The following table covers 19 films with (100) faces and gives their minimum direct gap and electron affinity as calculated with PBE in SIESTA 5.4.2.

```
crystal	crystal structure	film	minimum direct gap (eV)	electron affinity (eV)
SrHfO3(100)	I4/mcm	11.6 Å	3.941	1.70
Al3GaO6(100)	–	12 Å, Ga at the surface	3.578	3.65
ZrO2(100)	P4_2/nmc	7.2 Å	3.461	2.41
YScO3(100)	Pnma	8.6 Å	3.397	2.21
MgSiO3(100)	C2/m	10.4 Å	2.954	3.57
Sr2HfTiO6(100)	I4/m	8.5 Å	2.888	2.89
MgSiN2(100)	Pna2_1	5.3 Å	2.419	2.31
SrTiO3(100)	I4/mcm	8.3 Å	2.367	3.50
Cd4HgS5(100)	I-4m2	4.2 Å	2.086	3.70
AlGa2P3(100)	Cmc2_1	17.5 Å	1.675	3.65
HfGeO4(100)	Cmmm	6.5 Å	1.453	6.44
YAl3N4(100)	C2/m	19.8 Å	1.306	2.45
CsAuBr3(100)	I4/mmm	7.9 Å	1.272	5.06
Sc2GeTe4(100)	I-4m2	5.9 Å	1.201	4.14
In3SbP2(100)	I-4m2	4.4 Å	1.097	3.54
Si3GeSn2(100)	Imm2	6.2 Å, H-capped	0.962	3.60
Nb2S5(100)	C2	11.7 Å	0.719	5.42
Pb4TeS3(100)	C2/m	7.1 Å	0.517	4.61
SiGe(100)	Pnma	19.6 Å, H-capped	0.437	3.79
```

HfGeO4(100) has the largest electron affinity in the table, at 6.44 eV, and SrHfO3(100) the smallest, at 1.70 eV. The electron affinity and the minimum direct gap mostly move in opposite directions across the table.

Compare Al3GaO6(100) and YAl3N4(100). The electron affinity of Al3GaO6(100) is larger, 3.65 eV against 2.45 eV, yet its minimum direct gap of 3.578 eV is larger than the 1.306 eV of YAl3N4(100). Another exception involves Cd4HgS5(100) and In3SbP2(100). Cd4HgS5(100) shows the larger electron affinity, 3.70 eV versus 3.54 eV, but its minimum direct gap of 2.086 eV is larger than the 1.097 eV of In3SbP2(100). The mean electron affinity is 4.58 eV over the 3 crystals that contain sulfur and 3.43 eV over the others. Similar electron affinities, 3.57 eV for MgSiO3(100) and 3.54 eV for In3SbP2(100), go with distinct minimum direct gaps, 2.954 eV and 1.097 eV.